Here are the calculated static permittivity, electronic permittivity and volume per atom for 7 crystals that contain niobium, obtained with r2SCAN+D3(BJ)-ATM in the unnamed plane-wave code.

```
crystal     structure  static relative permittivity  electronic relative permittivity  volume per atom (Å³)
NbCu3Se2S2       Cmm2                          7.02                              6.73                 21.15
Nb2O5            C2/m                         21.92                              4.74                 13.96
Sr2NbInO6       Fm-3m                        103.77                              4.24                 13.57
Sr2ScNbO6       Fm-3m                        106.21                              4.49                 13.17
Sr2NbGaO6       Fm-3m                         33.05                              4.37                 12.22
Y2TaNbO8           C2                         18.94                              4.40                 12.20
Sr2NbAlO6       Fm-3m                         24.85                              4.24                 11.73
```

NbCu3Se2S2 has the largest volume per atom in the table (21.15 Å³). The smallest volume per atom belongs to Sr2NbAlO6 (11.73 Å³). On the whole, the volume per atom is larger where the electronic permittivity is higher. Compare Y2TaNbO8 with Sr2NbInO6: electronic permittivity 4.40 against 4.24, volume per atom 12.20 Å³ against 13.57 Å³. The electronic permittivity of Y2TaNbO8 is higher, and still its volume per atom is smaller. The volume per atom increases step by step along Sr2NbAlO6 11.73 Å³, Sr2NbGaO6 12.22 Å³, Sr2NbInO6 13.57 Å³, where only one element moves down a group.